The table lists the maximum zone-centre phonon frequency without LO shift and density of 9 crystals of two elements, calculated with PET-OMAD-S in UPET 0.3.1.

```
crystal               max. phonon at Γ, no LO shift (cm⁻¹)  density (g/cm³)
CsS2 (I4/mmm)                                       594.22             3.26
TiSi2 (Cmcm)                                        458.07             4.14
Al2Cu (antifluorite)                                282.52             4.15
Sc2Se3 (R-3c)                                       290.54             4.61
AlAg (P2_13)                                        285.74             6.87
HfSi (Cmmm)                                         331.04             9.97
CuMo3 (Cu3Au type)                                  251.06            10.22
HfCu (CsCl type)                                    144.04            12.29
LuAu2 (I4/mmm)                                      122.90            16.19
```

The lowest maximum zone-centre phonon frequency without LO shift in the table is that of LuAu2 (122.90 cm⁻¹), and the highest maximum zone-centre phonon frequency without LO shift is that of CsS2 (594.22 cm⁻¹). The data show a tendency for the density to be lower in crystals whose maximum zone-centre phonon frequency without LO shift is higher. Comparing HfSi with Al2Cu gives a counterexample. The maximum zone-centre phonon frequency without LO shift of HfSi (331.04 cm⁻¹) exceeds that of Al2Cu (282.52 cm⁻¹), while the density of HfSi (9.97 g/cm³) is higher than that of Al2Cu (4.15 g/cm³).